Calculated values (PBEsol, VASP) of the elastic constant C44, volume per atom, elastic constant C12 and Young's modulus are tabulated for 7 crystals of the Cu3Au type.

<table>
<tr><th>crystal</th><th>C44 (GPa)</th><th>volume per atom (Å³)</th><th>C12 (GPa)</th><th>Young's modulus (GPa)</th></tr>
<tr><td>Ni3Cu</td><td>132.8</td><td>10.59</td><td>176.3</td><td>238.4</td></tr>
<tr><td>GdPt3</td><td>95.7</td><td>16.98</td><td>153.4</td><td>211.9</td></tr>
<tr><td>MnAg3</td><td>52.2</td><td>16.32</td><td>102.8</td><td>84.8</td></tr>
<tr><td>ZrIn3</td><td>30.5</td><td>21.83</td><td>74.5</td><td>61.0</td></tr>
<tr><td>ThPb3</td><td>33.6</td><td>28.30</td><td>58.4</td><td>62.6</td></tr>
<tr><td>Sc3Zn</td><td>43.9</td><td>20.37</td><td>44.2</td><td>94.7</td></tr>
<tr><td>SrPb3</td><td>27.7</td><td>30.14</td><td>29.2</td><td>59.7</td></tr>
</table>

A tendency is seen for the elastic constant C44 to be lower in crystals whose volume per atom is larger. GdPt3 and MnAg3 run against this. GdPt3 has the larger volume per atom (16.98 Å³ against 16.32 Å³), but its elastic constant C44, 95.7 GPa, is higher than the 52.2 GPa of MnAg3. Of all entries, the volume per atom is largest for SrPb3, at 30.14 Å³, and smallest for Ni3Cu, at 10.59 Å³.